Listed: density of states near the Fermi level, maximum atomic spin moment and work function of 6 films with (0001) faces, computed with PBE in SIESTA 5.4.2.

| crystal | crystal structure | film | DOS within 0.2 eV of the Fermi level (states/eV per atom) | max. spin moment of an atom (μB) | work function (eV) |
|---|---|---|---|---|---|
| Fe4CoNi2(0001) | R-3m | 17.2 Å | 1.024 | 3.122 | 3.443 |
| Al3Fe2(0001) | – | 12 Å, Fe at the surface | 1.125 | 2.697 | 4.435 |
| Fe3Co2(0001) | R-3m | 12.3 Å | 0.779 | 2.651 | 3.972 |
| FeCo2(0001) | CdI2 type | 12.3 Å | 1.257 | 2.567 | 4.660 |
| Co3Ir(0001) | P6_3/mmc | 8.2 Å | 1.260 | 1.766 | 4.761 |
| Ni(0001) | hcp | 14.3 Å | 2.052 | 0.684 | 4.772 |

The work function ranges from 3.443 eV for Fe4CoNi2(0001) to 4.772 eV for Ni(0001). A tendency is seen: as the work function rises, the density of states near the Fermi level mostly rises with it. Compare Fe3Co2(0001) (work function 3.972 eV, density of states near the Fermi level 0.779 states/eV per atom) with Fe4CoNi2(0001) (work function 3.443 eV, density of states near the Fermi level 1.024 states/eV per atom). Fe3Co2(0001) has the larger work function, yet the lower density of states near the Fermi level. Similar work function does not imply similar density of states near the Fermi level, as shown by Co3Ir(0001) (4.761 eV, 1.260 states/eV per atom) and Ni(0001) (4.772 eV, 2.052 states/eV per atom).